### Calculated shear modulus and formation energy for crystals that contain gallium

Below are shear modulus and formation energy of 12 crystals that contain gallium. They come from PET-OMat-S calculations run in UPET.

| crystal | structure | shear modulus (GPa) | formation energy (eV/atom) |
|---|---|---|---|
| Cr3GaN | Pm-3m | 81.9 | -0.2689 |
| Al3GaS6 | R3 | 44.1 | -0.8824 |
| Al2GaN3 | I-4m2 | 117.6 | -1.1329 |
| Ga2InSbAs2 | Cm | 29.5 | -0.2255 |
| Ga12W | Im-3 | 24.4 | 0.0266 |
| Al2Ga2PN3 | Pm | 82.4 | -0.6374 |
| MnGa2Ir | P4/mmm | 50.7 | -0.2309 |
| ScAl4GaN6 | Cm | 97.6 | -1.3234 |
| GaIn3Sb4 | R3m | 18.1 | -0.1057 |
| Al3Ga2As4N | I-4m2 | 44.3 | -0.4100 |
| Al2GaInSb4 | P-42m | 25.2 | -0.1250 |
| Ga3SbAsP | Pm | 36.9 | -0.2618 |

On the whole, the formation energy drops as the shear modulus rises. The tendency does not hold for Cr3GaN and Al3GaS6. Cr3GaN has a higher shear modulus (81.9 GPa vs. 44.1 GPa). Its formation energy is nonetheless higher (-0.2689 eV/atom vs. -0.8824 eV/atom). The mean formation energy is -0.7519 eV/atom among the 6 crystals that contain aluminium. It is -0.1777 eV/atom among the others.